Listed are 14 crystals of four elements with their shear modulus and Debye temperature, each calculated with PET-MAD-S 1.6+D3(BJ) in UPET 0.3.1.

\begin{tabular}{lrr}
\hline
crystal & shear modulus (GPa) & elastic Debye temperature (K) \\
\hline
Mg2CdHg3Te6 (C2) & 10 & 134.65 \\
Zn2Cd3Te3S2 (R3m) & 13 & 168.59 \\
Cu2AgPSe4 (I-42m) & 19 & 224.06 \\
In4SbAs2P (Cm) & 24 & 228.73 \\
Al2Ga3InSb6 (Cm) & 26 & 239.66 \\
AlGa3Bi2As2 (Cm) & 33 & 253.91 \\
Zn4HgSe2S3 (R3m) & 26 & 263.01 \\
V2AuSbO7 (C2) & 24 & 277.92 \\
BaZnPF (P4/nmm) & 35 & 315.61 \\
La2CdNiO6 (R3) & 41 & 343.52 \\
Li2LuYF8 (I-4) & 35 & 385.15 \\
TaNb2VO10 (P1) & 49 & 434.61 \\
Y2ScInN4 (R3m) & 108 & 585.00 \\
YScGaN3 (Pmmm) & 101 & 608.73 \\
\hline
\end{tabular}

- No crystal in the table exceeds the shear modulus of Y2ScInN4 (108 GPa), and none falls below that of Mg2CdHg3Te6 (10 GPa).
- As a tendency, crystals whose Debye temperature is higher also have a higher shear modulus.
- An exception is V2AuSbO7: its Debye temperature is higher than that of Al2Ga3InSb6 (277.92 K against 239.66 K), yet its shear modulus is lower (24 GPa against 26 GPa).
- The mean shear modulus is 81 GPa for the 3 crystals that contain yttrium and 27 GPa for all others.